The table lists 10 crystals of space group P4/mmm that contain ruthenium with their volume per atom, shear modulus, density and Poisson's ratio. Every value comes from my PET-OMat-S calculations in UPET 0.3.1.

```
crystal      volume per atom (Å³)  shear modulus (GPa)  density (g/cm³)  Poisson's ratio
Ta4Co4NiRu                  14.02                   59            13.25             0.37
Ti2RhRu                     14.77                   62             8.43             0.35
TiCuRu2                     13.69                   84             9.51             0.32
ZnRu2Sn                     15.33                   74            10.46             0.31
TiRu2Mo                     14.72                  106             9.76             0.31
Ni3PtRu4                    12.95                  113            12.43             0.30
Al6Cu3PtRu2                 13.64                   69             7.60             0.30
Nb2Ru9Mo                    14.65                  122            11.25             0.30
Ru3WSi2                     13.36                  125            11.25             0.30
Al3Rh2Ru                    13.50                  111             7.95             0.26
```

The spread in shear modulus is set by Ru3WSi2, at 125 GPa, and Ta4Co4NiRu, at 59 GPa. Where the Poisson's ratio is higher, the shear modulus is mostly lower. I'd point out TiRu2Mo and Al6Cu3PtRu2 as a counterexample. TiRu2Mo has a Poisson's ratio of 0.31 and Al6Cu3PtRu2 one of 0.30, while their shear moduli are 106 GPa and 69 GPa, so the shear modulus of TiRu2Mo is higher.